## Calculated values: mean nearest-neighbour distance and density of crystals of space group Cm

We calculated the mean nearest-neighbour distance and density of 20 crystals of space group Cm with PET-OMAD-S+D3(BJ) in UPET 0.3.1. The table collects the results. Mean atomic masses are taken from the formulas, not from the calculations.

```json
[
  {"crystal": "AlGaB2N4", "mean nearest-neighbour distance (Å)": 1.6577, "mean atomic mass (u)": 21.8, "density (g/cm³)": 4.4},
  {"crystal": "Sc2Al3Ga2N7", "mean nearest-neighbour distance (Å)": 2.0186, "mean atomic mass (u)": 29.2, "density (g/cm³)": 5.2},
  {"crystal": "Sc2AlGaN4", "mean nearest-neighbour distance (Å)": 2.0903, "mean atomic mass (u)": 30.3, "density (g/cm³)": 5.1},
  {"crystal": "YSc2AlN4", "mean nearest-neighbour distance (Å)": 2.1414, "mean atomic mass (u)": 32.7, "density (g/cm³)": 4.9},
  {"crystal": "Si5PbC6", "mean nearest-neighbour distance (Å)": 1.8939, "mean atomic mass (u)": 35.0, "density (g/cm³)": 5.2},
  {"crystal": "Al2InN3", "mean nearest-neighbour distance (Å)": 1.9214, "mean atomic mass (u)": 35.1, "density (g/cm³)": 5.0},
  {"crystal": "Al2GaInN4", "mean nearest-neighbour distance (Å)": 1.9198, "mean atomic mass (u)": 36.8, "density (g/cm³)": 5.2},
  {"crystal": "AlGa5N6", "mean nearest-neighbour distance (Å)": 1.9171, "mean atomic mass (u)": 38.3, "density (g/cm³)": 5.8},
  {"crystal": "AlGa5P6", "mean nearest-neighbour distance (Å)": 2.3342, "mean atomic mass (u)": 46.8, "density (g/cm³)": 4.0},
  {"crystal": "AlIn3N4", "mean nearest-neighbour distance (Å)": 2.0107, "mean atomic mass (u)": 53.4, "density (g/cm³)": 6.4},
  {"crystal": "Al3Ga2InAs3P3", "mean nearest-neighbour distance (Å)": 2.3782, "mean atomic mass (u)": 54.4, "density (g/cm³)": 4.2},
  {"crystal": "Cs4LiV2AgO8", "mean nearest-neighbour distance (Å)": 2.0633, "mean atomic mass (u)": 54.8, "density (g/cm³)": 5.0},
  {"crystal": "WMoO4", "mean nearest-neighbour distance (Å)": 2.0135, "mean atomic mass (u)": 57.3, "density (g/cm³)": 8.5},
  {"crystal": "Sb4SeS5", "mean nearest-neighbour distance (Å)": 2.6855, "mean atomic mass (u)": 72.6, "density (g/cm³)": 5.3},
  {"crystal": "W2MoS6", "mean nearest-neighbour distance (Å)": 2.3845, "mean atomic mass (u)": 72.9, "density (g/cm³)": 7.4},
  {"crystal": "TaNb3P4", "mean nearest-neighbour distance (Å)": 2.4872, "mean atomic mass (u)": 72.9, "density (g/cm³)": 8.1},
  {"crystal": "WSeS", "mean nearest-neighbour distance (Å)": 2.4277, "mean atomic mass (u)": 98.3, "density (g/cm³)": 9.2},
  {"crystal": "WMoTe2S2", "mean nearest-neighbour distance (Å)": 2.4937, "mean atomic mass (u)": 99.9, "density (g/cm³)": 8.6},
  {"crystal": "In4Sb3P", "mean nearest-neighbour distance (Å)": 2.6539, "mean atomic mass (u)": 106.9, "density (g/cm³)": 5.7},
  {"crystal": "ZnCd3HgTe5", "mean nearest-neighbour distance (Å)": 2.7071, "mean atomic mass (u)": 124.1, "density (g/cm³)": 6.5}
]
```

Among these crystals, ZnCd3HgTe5 has the largest mean nearest-neighbour distance, at 2.7071 Å, and AlGaB2N4 the smallest mean nearest-neighbour distance, at 1.6577 Å. In general, the mean atomic mass is higher for crystals whose mean nearest-neighbour distance is larger. Compared with AlGa5N6, Sc2Al3Ga2N7 has the larger mean nearest-neighbour distance (2.0186 Å against 1.9171 Å), yet its mean atomic mass is lower, at 29.2 u against 38.3 u. With almost equal mean nearest-neighbour distance (2.6855 Å vs. 2.7071 Å), Sb4SeS5 and ZnCd3HgTe5 still differ clearly in mean atomic mass (72.6 u vs. 124.1 u).